### Computed defect formation energy and maximum gap near the Fermi level for a set of point defects in crystals that contain germanium

The table lists 12 point defects in crystals that contain germanium with their defect formation energy and maximum gap near the Fermi level, calculated with PBEsol in Quantum ESPRESSO.

```
crystal    crystal structure                                      defect  defect formation energy (eV)  max. gap near the Fermi level (eV)
TiGeO4                I4_1/a         Ti-on-Ge antisite, cell of 24 atoms                        -4.122                                2.66
MgGeO3                   R-3                 O vacancy, cell of 39 atoms                         5.008                                2.65
MgTi2GeO6                 R3                Ge vacancy, cell of 39 atoms                        -0.574                                1.45
GeSn3O8                 Cmmm   O vacancy (site 2 of 3), cell of 23 atoms                         3.742                                1.29
MgZnGe2O6                 R3           Mg interstitial, cell of 41 atoms                         1.954                                2.51
Zn2GeO4                I-42d           Li interstitial, cell of 29 atoms                        -0.041                                1.88
ZrGeO4                  Cmmm         Zr-on-Ge antisite, cell of 24 atoms                        -5.186                                2.09
Si5GeN8                   Pm   N vacancy (site 1 of 8), cell of 27 atoms                         4.462                                1.38
SiGeSn2C4              P-4m2         Si-on-Ge antisite, cell of 32 atoms                        -1.147                                1.17
SiGe5N8                 R-3m  Ge vacancy (4-fold site), cell of 27 atoms                         8.341                                2.08
Ge2SiN4                   Cc            N interstitial, cell of 29 atoms                         3.559                                0.89
Si4Ge                   Imm2           Si interstitial, cell of 31 atoms                         3.313                                0.31
```

The defect formation energy is of no clear help in judging the maximum gap near the Fermi level for these crystals. The energies listed are for neutral defects, with the pure elements as the source and sink of the exchanged atoms.